# Point defects in crystals that contain lead compared by maximum gap near the Fermi level and defect formation energy

Below you'll find maximum gap near the Fermi level and defect formation energy for 11 point defects in crystals that contain lead. These are calculated values (PBEsol, run in VASP).

| crystal | crystal structure | defect | max. gap near the Fermi level (eV) | defect formation energy (eV) |
|---|---|---|---|---|
| BaZr2PbO6 | Amm2 | O vacancy (6-fold site), cell of 29 atoms | 2.75 | 6.359 |
| TaAlPb2O6 | Pmm2 | O vacancy (site 4 of 5), cell of 39 atoms | 1.08 | 5.734 |
| SiPbO3 | cubic perovskite | O vacancy, cell of 39 atoms | 0.81 | 5.104 |
| PbTiO3 | P4mm | O vacancy (next to 1 Ti), cell of 29 atoms | 1.29 | 4.967 |
| Sn3PbO4 | – | Sn vacancy (site 2 of 2), sheet, cell of 31 atoms | 1.81 | 2.808 |
| Sn3PbO8 | Cmmm | O vacancy (site 2 of 3), cell of 23 atoms | 1.11 | 2.538 |
| PbBi2Te4 | – | Bi vacancy, sheet, cell of 27 atoms | 0.91 | 2.181 |
| SnPb4Te3S2 | R-3m | S-on-Pb antisite (next to 6 Te), cell of 30 atoms | 0.27 | 1.980 |
| SnPb4Te5 | C2/m | Sn-on-Pb antisite (site 1 of 2), cell of 30 atoms | 0.38 | 0.199 |
| Pb2TeS | R-3m | Li interstitial, cell of 29 atoms | 0.39 | -0.341 |
| BaPbO3 | Imma | Li interstitial, cell of 31 atoms | 0.27 | -1.443 |

Crystals with a larger maximum gap near the Fermi level mostly have a higher defect formation energy as well, though not in every case. The Sn vacancy in Sn3PbO4 and the O vacancy in TaAlPb2O6 go against it. The maximum gap near the Fermi level of the Sn vacancy in Sn3PbO4 is larger than that of the O vacancy in TaAlPb2O6 (1.81 eV and 1.08 eV), but the defect formation energy of the Sn vacancy in Sn3PbO4 is lower: 2.808 eV compared with 5.734 eV. The same thing happens with the O vacancy in Sn3PbO8 and the O vacancy in SiPbO3. The maximum gap near the Fermi level of the O vacancy in Sn3PbO8 is larger than that of the O vacancy in SiPbO3 (1.11 eV vs. 0.81 eV), yet its defect formation energy is lower (2.538 eV vs. 5.104 eV). Averaged over the 4 crystals that contain tellurium, the maximum gap near the Fermi level is 0.49 eV, compared with 1.30 eV for the others.

These are neutral defects, with energies given for atom exchange with the pure elements.